Computed density of states near the Fermi level, change in volume per atom and distance to the site's neighbours of point defects in crystals that contain niobium

In this experiment 12 point defects in crystals that contain niobium were calculated with r2SCAN+rVV10 in VASP, and their density of states near the Fermi level, change in volume per atom and distance to the site's neighbours are set out below.

\begin{tabular}{lrrrrr}
\hline
crystal & crystal structure & defect & DOS within 0.4 eV of the Fermi level (states/eV per atom) & change in volume (\%) & mean distance to neighbours (Å) \\
\hline
NbReSi & P-62m & 16.7\% Hf & 0.5 & 0.75 & 2.821 \\
NbW2Mo & P2/m & 25\% Hf, +1\% biaxial strain in the (001) plane & 0.5 & 0.31 & 2.793 \\
NbMoTe2Se2 & P-6m2 & Sb-doped, cell of 24 atoms & 0.4 & 3.54 & 2.778 \\
TaNb3As2P2 & Cm & 16.7\% S & 0.2 & -0.16 & 2.555 \\
NbW3S8 & Imm2 & 12.5\% Cl & 0.0 & 0.36 & 2.489 \\
NbWSe4 & P-6m2 & 6.25\% P & 0.4 & -0.57 & 2.408 \\
NbS2 & P6\_3/mmc & 25\% P & 0.5 & -1.38 & 2.359 \\
NbWS4 & P-6m2 & 25\% P & 0.1 & -0.93 & 2.296 \\
Nb2W3C2N3 & P-6m2 & O-doped, cell of 40 atoms & 0.3 & 0.00 & 2.256 \\
Ta3Nb2C5 & C2/m & 16.7\% W & 0.3 & -0.69 & 2.218 \\
NbWSiC & Pmm2 & 25\% N & 0.4 & -0.75 & 2.203 \\
TaNbC2 & P-6m2 & 25\% O & 0.5 & -0.70 & 2.175 \\
\hline
\end{tabular}

The distance to the site's neighbours ranges from 2.175 Å for TaNbC2 with 25% O to 2.821 Å for NbReSi with 16.7% Hf. The change in volume per atom and the distance to the site's neighbours broadly go together: crystals whose change in volume per atom is larger mostly have a larger distance to the site's neighbours. A departure from this is found for Ta3Nb2C5 with 16.7% W and NbS2 with 25% P. Although the change in volume per atom of Ta3Nb2C5 with 16.7% W is larger (-0.69 % versus -1.38 %), its distance to the site's neighbours is smaller (2.218 Å versus 2.359 Å). A further exception is O-doped Nb2W3C2N3: its change in volume per atom of 0.00 % is larger than the -0.57 % of NbWSe4 with 6.25% P, yet its distance to the site's neighbours of 2.256 Å is smaller than the 2.408 Å of NbWSe4 with 6.25% P. For the 4 crystals that contain carbon, the mean distance to the site's neighbours comes to 2.213 Å. The remaining crystals average 2.562 Å.